**Table of density and volume per atom for crystals that contain aluminium**

I ran HSEsol+SOC calculations in the unnamed plane-wave code for 8 crystals that contain aluminium, and the table gives the density and volume per atom that came out of them. The mean atomic mass is given by the formula and does not depend on the calculations.

```
crystal    structure  density (g/cm³)  volume per atom (Å³)  mean atomic mass (u)
AlCu3     Cu3Au type             7.49                12.069                 54.41
AlPd3         I4/mcm            10.15                14.158                 86.56
AlPt3         I4/mcm            17.79                14.283                153.06
Ta2Al3Ni    P6_3/mmc             9.69                14.318                 83.59
Ta2Al3Ir    P6_3/mmc            11.76                14.946                105.84
Zn3Al     Cu3Au type             6.15                15.061                 55.78
Ta2Al3Pt    P6_3/mmc            11.71                15.075                106.32
ScHfAl        P4/nmm             6.41                21.637                 83.48
```

- In this table I see no clear relation between the density and the volume per atom.
- Mean atomic mass divided by volume per atom gives the density. In units of u and Å³ this ratio must be multiplied by 1.6605 to give g/cm³.
- The largest volume per atom in the table belongs to ScHfAl, at 21.637 Å³, and the smallest to AlCu3, at 12.069 Å³.